The table below lists the calculated longitudinal speed of sound, Debye temperature, shear modulus and band gap of 15 crystals that contain calcium, obtained with PBEsol in the unnamed plane-wave code. Keep in mind that PBEsol usually gives band gaps smaller than those measured. Keep in mind that some of these crystals exist only on paper, and calculations like these do not tell us whether all of them can be made.

| crystal | structure | longitudinal speed of sound (km/s) | elastic Debye temperature (K) | shear modulus (GPa) | band gap (eV) |
|---|---|---|---|---|---|
| CaBr2 | Pnnm | 3.177 | 181.15 | 10 | 4.51 |
| Ca5Br8Cl2 | P4/n | 3.807 | 231.40 | 16 | 4.23 |
| Sr2Ca2BiSbO | I4mm | 4.151 | 271.50 | 32 | 0.70 |
| Ca3Ag3SbP2 | P-62m | 4.708 | 323.94 | 40 | 0.00 |
| Sr2CaGa3Ge3H3 | R3 | 4.720 | 367.05 | 43 | 0.37 |
| CaMg2ZnCd2S6 | Cm | 4.776 | 241.27 | 14 | 2.07 |
| Ca3Ag3AsP2 | P-62m | 5.008 | 355.67 | 46 | 0.00 |
| Ca6Ge2SO | C2/m | 5.195 | 323.49 | 24 | 0.58 |
| BaCaO4 | P2_1/c | 5.340 | 380.80 | 36 | 2.83 |
| Ca3SiS | Imma | 5.441 | 311.04 | 17 | 0.60 |
| Ca3HgO4 | P4/mmm | 5.851 | 448.36 | 61 | 0.17 |
| CaCdSi2O6 | C2/c | 5.970 | 445.71 | 39 | 3.53 |
| Sr4CaO5 | I4/m | 6.096 | 467.85 | 62 | 3.26 |
| Ca3NbO4 | Pm-3m | 7.596 | 627.42 | 90 | 0.00 |
| Ca2TaAlO6 | Fm-3m | 7.671 | 648.79 | 110 | 3.59 |

As a rule, though not without exceptions, a higher shear modulus goes together with a higher Debye temperature in this table. Ca3Ag3AsP2 runs against this trend. Its shear modulus is higher than that of CaCdSi2O6 (46 GPa against 39 GPa), yet its Debye temperature is lower (355.67 K against 445.71 K).